Listed here are 14 crystals of space group P-3m1 that contain carbon together with their elastic constant C13, Young's modulus, transverse speed of sound and density, as calculated in UPET at the PET-OMat-S level.

| crystal | C13 (GPa) | Young's modulus (GPa) | transverse speed of sound (km/s) | density (g/cm³) |
|---|---|---|---|---|
| Zr2Nb4C3 | 102.9 | 169.89 | 2.970 | 7.17 |
| Nb4Cr2C3 | 113.7 | 217.12 | 3.351 | 7.31 |
| ZrTaAlC | 87.0 | 237.74 | 3.454 | 8.14 |
| TiAlWC | 102.7 | 266.02 | 3.650 | 8.18 |
| TiAlMoC | 88.1 | 274.54 | 4.521 | 5.55 |
| HfNb2CN2 | 174.3 | 317.93 | 3.580 | 9.75 |
| Hf2NbCN2 | 175.2 | 381.31 | 3.633 | 11.54 |
| ZrNbC2 | 150.4 | 403.92 | 4.818 | 7.09 |
| HfTi2CN2 | 142.7 | 404.39 | 4.481 | 8.21 |
| HfTi2C2N | 134.1 | 414.18 | 4.605 | 8.01 |
| Ta2CrC3 | 158.3 | 417.43 | 3.775 | 11.94 |
| Ti2VCN2 | 162.6 | 439.92 | 5.734 | 5.44 |
| HfTa2C3 | 176.5 | 464.06 | 3.714 | 13.74 |
| Ta2VC3 | 186.9 | 466.22 | 3.994 | 11.80 |

There is a broad tendency for the Young's modulus and the elastic constant C13 to rise together, with some exceptions. HfTi2C2N and HfNb2CN2 run against this trend. The Young's modulus of HfTi2C2N is higher (414.18 GPa versus 317.93 GPa), while its elastic constant C13 is lower (134.1 GPa versus 174.3 GPa). In terms of Young's modulus, Ta2VC3 comes top with 466.22 GPa and Zr2Nb4C3 bottom with 169.89 GPa. The 3 crystals that contain aluminium have a mean Young's modulus of 259.43 GPa. For the remainder the mean is 372.40 GPa. Some of the crystals here exist only on paper, and calculations of this sort cannot show which of them can be made.